Single layers, with computed effective electron mass and mean nearest-neighbour distance

Calculations with rev-vdW-DF2 in VASP 6.6.1 were carried out for 13 single layers, and the resulting effective electron mass and mean nearest-neighbour distance are tabulated below.

\begin{tabular}{lrr}
\hline
crystal & electron mass (mₑ) & mean nearest-neighbour distance (Å) \\
\hline
WTe2 & 0.32 & 2.734 \\
Bi3SbTe6 & 0.09 & 3.074 \\
B2SeC & 0.45 & 1.745 \\
Ge2Sn2Se3S & 0.21 & 2.592 \\
AlSe & 0.34 & 2.469 \\
GeSb2Te3Se & 0.10 & 2.929 \\
Hg2MoO4 & 0.49 & 1.917 \\
BiTeCl & 0.15 & 2.977 \\
Ge3SnSe4 & 0.18 & 2.581 \\
W4Se7S & 0.47 & 2.499 \\
BiIO & 0.18 & 2.698 \\
PdPtSe2S2 & 0.83 & 2.305 \\
W2TeSe2S & 0.49 & 2.512 \\
\hline
\end{tabular}

The mean nearest-neighbour distance and the effective electron mass are seen to move in opposite directions in most cases, so that crystals with a larger mean nearest-neighbour distance tend to show a smaller effective electron mass. The trend does not hold for WTe2 and Ge3SnSe4: although WTe2 has the larger mean nearest-neighbour distance of the two (2.734 Å against 2.581 Å), its effective electron mass of 0.32 mₑ is larger than the 0.18 mₑ of Ge3SnSe4. Another case of this kind is found when W2TeSe2S is compared with B2SeC. The larger mean nearest-neighbour distance belongs to W2TeSe2S (2.512 Å versus 1.745 Å), but an effective electron mass of 0.49 mₑ is obtained for it, which is larger than the 0.45 mₑ of B2SeC. At one end of the range lies PdPtSe2S2, whose effective electron mass of 0.83 mₑ is the largest in the table. At the other end lies Bi3SbTe6, with 0.09 mₑ.